We calculate the elastic constant C11 and Young's modulus of 12 crystals that contain silicon. We use vdW-DF-cx and run the calculations in SIESTA 5.4.2. The table below shows the results.

```json
[
  {"crystal": "HfSiC2 (P-4m2)", "C11 (GPa)": 320.6, "Young's modulus (GPa)": 113.99},
  {"crystal": "Si3N4 (Fd-3m)", "C11 (GPa)": 500.8, "Young's modulus (GPa)": 575.55},
  {"crystal": "SiC (zinc blende)", "C11 (GPa)": 385.3, "Young's modulus (GPa)": 435.12},
  {"crystal": "In2CdSiAs4 (I-42m)", "C11 (GPa)": 81.7, "Young's modulus (GPa)": 68.16},
  {"crystal": "BaAlSiH (P3m1)", "C11 (GPa)": 132.8, "Young's modulus (GPa)": 96.77},
  {"crystal": "Si3Ge (P-4m2)", "C11 (GPa)": 166.1, "Young's modulus (GPa)": 138.52},
  {"crystal": "Mg2Si (antifluorite)", "C11 (GPa)": 121.3, "Young's modulus (GPa)": 109.90},
  {"crystal": "CaSiF6 (Fm-3m)", "C11 (GPa)": 171.5, "Young's modulus (GPa)": 68.09},
  {"crystal": "HfNiSi (half-Heusler)", "C11 (GPa)": 288.0, "Young's modulus (GPa)": 233.67},
  {"crystal": "Si3Sn (P-4m2)", "C11 (GPa)": 139.9, "Young's modulus (GPa)": 109.82},
  {"crystal": "HfPtSi (half-Heusler)", "C11 (GPa)": 251.9, "Young's modulus (GPa)": 186.92},
  {"crystal": "NiSi2 (fluorite)", "C11 (GPa)": 186.1, "Young's modulus (GPa)": 134.12}
]
```

At the top of the Young's modulus scale stands Si3N4, with 575.55 GPa. At the bottom stands CaSiF6, with 68.09 GPa. Crystals with a higher elastic constant C11 mostly have a higher Young's modulus as well. An exception is CaSiF6 against Mg2Si: CaSiF6 has the higher elastic constant C11 of the two (171.5 GPa against 121.3 GPa), yet its Young's modulus of 68.09 GPa is lower than that of Mg2Si (109.90 GPa).